Worked example: the band gap and effective electron mass of crystals that contain silicon

The following table gives calculated values for the band gap and effective electron mass of 6 crystals that contain silicon. The calculations were carried out in VASP with SCAN. The geometry of each crystal was fixed in advance by a relaxation with PBEsol.

```
crystal	structure	band gap (eV)	electron mass (mₑ)
HfSiCO6	P1	5.265	1.918
Si2SnCO8	P-4m2	3.743	0.738
Si2CO6	C222	6.418	0.531
Si5GeSn2	Cmm2	0.381	0.313
Hf5SiN8	F-43m	1.397	0.304
Si5Ge3	Cm	0.761	0.262
```

- When we compare effective electron mass and band gap, we find that the two tend to rise together: a larger effective electron mass mostly goes with a larger band gap.
- Not every crystal fits this picture. For HfSiCO6 the effective electron mass is 1.918 mₑ, which is larger than the 0.531 mₑ of Si2CO6, but for Si2CO6 the band gap is 6.418 eV, and that of HfSiCO6, 5.265 eV, is smaller.
- If we separate the 3 crystals that contain oxygen from the rest, we find an average band gap of 5.142 eV for this group and 0.846 eV for the remaining crystals.
- The band gap ranges from 0.381 eV for Si5GeSn2 to 6.418 eV for Si2CO6.